### Distance to the site's neighbours, substitution energy and maximum gap near the Fermi level for a set of mercury-doped crystals

The table below lists the distance to the site's neighbours, substitution energy and maximum gap near the Fermi level of 9 mercury-doped crystals, as calculated with PBEsol in VASP 6.6.1.

```
crystal,crystal structure,defect,mean distance to neighbours (Å),substitution energy (eV),max. gap near the Fermi level (eV)
Ag3AsSe4,I-42m,"Hg-doped, cell of 32 atoms",2.6620,-0.12,0.47
ZnCd3Se4,P-43m,"Hg-doped, cell of 32 atoms",2.6576,0.90,0.46
Al2AsP,P3m1,"Hg-doped, cell of 36 atoms",2.5697,1.99,1.40
Ga2InN3,P3m1,"Hg-doped, cell of 24 atoms",2.2113,3.06,0.22
Sc5In2N7,Immm,"Hg-doped, cell of 28 atoms",2.4019,3.13,0.66
NaIO2F2,Cmcm,"Hg-doped, cell of 24 atoms",2.5439,4.64,2.23
LiZnN,half-Heusler,"Hg-doped, cell of 48 atoms",2.3726,5.25,0.75
Li7NbO6,R3,"Hg-doped, cell of 28 atoms",2.4019,5.47,1.74
AlGaO3,R3c,"Hg-doped, cell of 40 atoms",2.2427,6.34,2.77
```

The substitution energy ranges from -0.12 eV for Hg-doped Ag3AsSe4 to 6.34 eV for Hg-doped AlGaO3. For most pairs of crystals in the table, the one with the higher substitution energy also has the larger maximum gap near the Fermi level. One departure from this pattern concerns Hg-doped Ga2InN3 and Hg-doped Ag3AsSe4. The substitution energy of Hg-doped Ga2InN3 is higher (3.06 eV against -0.12 eV), while its maximum gap near the Fermi level is smaller (0.22 eV against 0.47 eV). For the subset of 3 crystals that contain oxygen, the average substitution energy amounts to 5.48 eV, whereas the other crystals give an average of 2.37 eV. The defects are neutral, and their energies refer to atoms exchanged with the pure elements.